Below are the mean nearest-neighbour distance and in-plane Young's modulus of 10 single layers that contain nitrogen, as calculated using SevenNet-l3i5 in SevenNet 0.13.0.

```
crystal    mean nearest-neighbour distance (Å)  in-plane Young's modulus (N/m)
BN                                      1.4491                          241.41
AlB3N4                                  1.5010                          177.54
AlB2N3                                  1.5229                          155.18
AlBN2                                   1.5346                          142.04
Al2BN3                                  1.5773                          150.96
Al3BN4                                  1.6243                          126.59
AlN                                     1.8177                          113.65
ZrHfN2Cl2                               2.3458                           99.93
ZrHfBr2N2                               2.4006                          108.51
ZrHfI2N2                                2.4594                          100.17
```

- The data suggest that the mean nearest-neighbour distance is generally smaller for crystals with a higher in-plane Young's modulus.
- Compare Al2BN3 with AlBN2: in-plane Young's modulus 150.96 N/m against 142.04 N/m, mean nearest-neighbour distance 1.5773 Å against 1.5346 Å. Here the higher in-plane Young's modulus comes with a larger mean nearest-neighbour distance, contrary to the tendency.
- The 6 crystals that contain boron have a mean in-plane Young's modulus of 165.62 N/m, against 105.56 N/m for the remainder.